Calculated elastic constant C33, volume per atom and Young's modulus of crystals of space group R3m

For 16 crystals of space group R3m, the elastic constant C33, volume per atom and Young's modulus were calculated with MACE-MPA-0+D3(BJ) using MACE, and the results are given in the following table.

\begin{tabular}{lrrr}
\hline
crystal & C33 (GPa) & volume per atom (Å³) & Young's modulus (GPa) \\
\hline
YSc2Al2N5 & 422.6 & 10.64 & 331 \\
Li2Mg2CO & 135.3 & 10.93 & 164 \\
Si4SnC5 & 455.2 & 11.41 & 316 \\
Mg2Zn5O7 & 226.1 & 12.09 & 114 \\
BaTiO3 & 247.7 & 13.11 & 163 \\
ScInCdO4 & 215.6 & 13.94 & 91 \\
CuSiPS & 167.5 & 17.28 & 74 \\
Ga3B2SbAs4 & 150.0 & 19.69 & 66 \\
Ga5AsP4 & 152.2 & 20.74 & 104 \\
ZnBe3Te3S & 132.5 & 21.38 & 86 \\
Al3Ga2As3P2 & 157.7 & 21.71 & 100 \\
Al2SbP & 138.2 & 23.95 & 79 \\
Zn4TeSe3 & 107.5 & 24.17 & 61 \\
Al2TeSe & 35.1 & 27.22 & 41 \\
GaTlTeSe & 37.5 & 29.92 & 38 \\
Bi3Sb5 & 28.7 & 31.84 & 30 \\
\hline
\end{tabular}

- The largest volume per atom in the table was that of Bi3Sb5 (31.84 Å³), and the smallest was that of YSc2Al2N5 (10.64 Å³).
- Crystals with a higher Young's modulus tended to have a smaller volume per atom.
- This tendency did not hold for Al3Ga2As3P2 and CuSiPS. Although Al3Ga2As3P2 had the higher Young's modulus (100 GPa against 74 GPa), its volume per atom of 21.71 Å³ was larger than the 17.28 Å³ of CuSiPS.
- Another such case was found for Ga5AsP4 and ScInCdO4. Of the two, Ga5AsP4 had the higher Young's modulus, at 104 GPa compared with 91 GPa for ScInCdO4, but its volume per atom was larger, at 20.74 Å³ against 13.94 Å³.
- Splitting the table gave a mean volume per atom of 27.10 Å³ for the 3 crystals that contain selenium and of 17.59 Å³ for the others.